The following table holds density and Young's modulus of 8 crystals of three elements, as computed with EAM in LAMMPS.

| crystal | structure | density (g/cm³) | Young's modulus (GPa) |
|---|---|---|---|
| NiCu9Pt2 | Cmmm | 12.11 | 154 |
| Fe5Pd4Pt | P4/mmm | 11.29 | 152 |
| Cu4AgPt | Pm | 11.79 | 82 |
| Ni2Pd2Pt3 | R3m | 15.56 | 162 |
| Zr3Cu4Pd | Im-3m | 8.42 | 104 |
| TiCu4Pt | F-43m | 10.79 | 176 |
| Fe4Co3Ni | Im-3m | 8.35 | 165 |
| Fe3CoPt8 | P2/m | 18.22 | 201 |

Comparing the Young's modulus with the density across the table reveals no clear pattern. The density spans from 8.35 g/cm³ for Fe4Co3Ni to 18.22 g/cm³ for Fe3CoPt8. Ni2Pd2Pt3 matches Fe4Co3Ni closely in Young's modulus (162 GPa against 165 GPa) but not in density, where it has 15.56 g/cm³ against 8.35 g/cm³.